Listed: surface energy and mean nearest-neighbour distance of 12 films that contain potassium. All values were calculated with PET-MAD-S 1.6 in UPET 0.3.1.

| crystal | crystal structure | film | surface energy (J/m²) | mean nearest-neighbour distance (Å) |
|---|---|---|---|---|
| KI(110) | CsCl type | 9.2 Å | 0.161 | 3.664 |
| K5Ba2Sb3(100) | I4/mmm | 8.7 Å | 0.368 | 3.521 |
| KHg2(110) | Imma | 10.8 Å | 0.316 | 3.208 |
| K4PdPt(11-20) | R-3m | 8.0 Å | 0.269 | 3.203 |
| KInTe2(101) | I4/mcm | 5.7 Å | 0.176 | 3.006 |
| KAlTe2(101) | I4/mcm | 10.7 Å | 0.352 | 2.809 |
| KYS2(11-20) | R-3m | 8.1 Å | 0.766 | 2.764 |
| KSbSe2(001) | P2/c | 12.5 Å | 0.153 | 2.736 |
| Cs2RbKS6(010) | Cm | 7.6 Å | 0.255 | 2.555 |
| K2S3(100) | Cmc2_1 | 14.7 Å | 0.288 | 2.508 |
| KSbO3(11-20) | R-3 | 10.8 Å | 0.765 | 2.094 |
| KIO3(010) | P2_1/m | 6.4 Å | 0.228 | 1.984 |

No clear relation between the mean nearest-neighbour distance and the surface energy is seen in this table.